## Volume per atom, density and formation energy of crystals that contain tellurium

Table 1 lists the volume per atom, density and formation energy of 7 crystals that contain tellurium, calculated at the PBE level with VASP 6.6.1. Mean atomic masses were taken from the formulas and are not results of the calculations.

| crystal | structure | volume per atom (Å³) | density (g/cm³) | formation energy (eV/atom) | mean atomic mass (u) |
|---|---|---|---|---|---|
| Rb6SbPTe8 | Amm2 | 44.650 | 3.92 | -0.6387 | 105.40 |
| Mg5HgTe6 | P3m1 | 34.871 | 4.32 | -0.7526 | 90.64 |
| HgZnTe2 | P-4m2 | 33.031 | 6.55 | -0.3020 | 130.29 |
| Zn3Cd2Te3Se2 | R3m | 29.635 | 5.39 | -0.5135 | 96.17 |
| Zn2NiTe3 | Imm2 | 27.385 | 5.78 | -0.2573 | 95.38 |
| La4TeS3O4 | Cm | 20.716 | 5.63 | -2.5926 | 70.28 |
| Te2SeO9 | P-3m1 | 13.624 | 4.86 | -0.3681 | 39.85 |

Rb6SbPTe8 shows the largest volume per atom in the set, 44.650 Å³, and Te2SeO9 the smallest, 13.624 Å³. Crystals with a larger volume per atom tend to have a higher mean atomic mass as well. For Mg5HgTe6 and Zn3Cd2Te3Se2, the trend does not hold: the volume per atom is 34.871 Å³ for Mg5HgTe6 and 29.635 Å³ for Zn3Cd2Te3Se2, whereas the mean atomic mass is 90.64 u and 96.17 u, respectively, so the mean atomic mass of Mg5HgTe6 is lower.